Comparing gap between filled and empty levels and maximum atomic spin moment across point defects in crystals that contain phosphorus

We use VASP 6.6.1 with PBE0 to calculate the gap between filled and empty levels and maximum atomic spin moment of 16 point defects in crystals that contain phosphorus. The table shows the results. Before these calculations, we relax the crystal structures with PBEsol.

```
crystal,crystal structure,defect,gap between filled and empty levels (eV),max. spin moment of an atom (μB)
GaInAsP,Pmm2,"Ga-on-As antisite (next to 4 Ga), cell of 24 atoms",0.00,0.00
Al5As3P2,Imm2,"As vacancy (site 2 of 2), cell of 29 atoms",1.15,0.05
K4ZnP2,R-3m,"K vacancy (10-fold site), +1% biaxial strain in the (0001) plane, cell of 27 atoms",0.87,0.07
Al5As2P3,R3m,"As vacancy (site 2 of 2), cell of 29 atoms",0.00,0.09
YZnCuP2,P3m1,"P vacancy (next to 1 Cu and 3 Zn), cell of 29 atoms",0.00,0.09
GaP,wurtzite,"Pb-doped, cell of 36 atoms",0.98,0.10
Al2GaIn3P6,P3m1,"In vacancy (site 1 of 3), cell of 35 atoms",0.00,0.10
SrLiIn3P4,P-43m,16.7% Cd,0.00,0.10
Al3Sb2P,Imm2,6.67% Si,1.05,0.11
AlInSbP,P3m1,"Al-on-P antisite, cell of 36 atoms",0.73,0.11
Al5As4P,I-4m2,"Pb-doped, cell of 50 atoms",1.19,0.11
Al3GaSbAs2P,Pm,"Al vacancy (next to 3 As and 1 Sb), cell of 31 atoms",0.00,0.11
Al4GaP5,Cm,"P vacancy (site 2 of 5), cell of 29 atoms",1.15,0.17
In2AsP,R3m,"As interstitial, cell of 29 atoms",1.44,0.29
AlP,zinc blende,"Al vacancy, cell of 53 atoms",1.78,0.30
B3SbAsP,P3m1,"As vacancy, cell of 23 atoms",2.14,0.33
```

Most crystals follow one pattern here: the larger the maximum atomic spin moment, the larger the gap between filled and empty levels. Compared with the As vacancy in Al5As3P2, the Al vacancy in Al3GaSbAs2P goes against the trend. It has a larger maximum atomic spin moment, 0.11 μB instead of 0.05 μB, and still its gap between filled and empty levels of 0.00 eV is smaller than the 1.15 eV of the As vacancy in Al5As3P2. The As vacancy in B3SbAsP has the largest maximum atomic spin moment in the table (0.33 μB), and the Ga-on-As antisite in GaInAsP has the smallest maximum atomic spin moment (0.00 μB).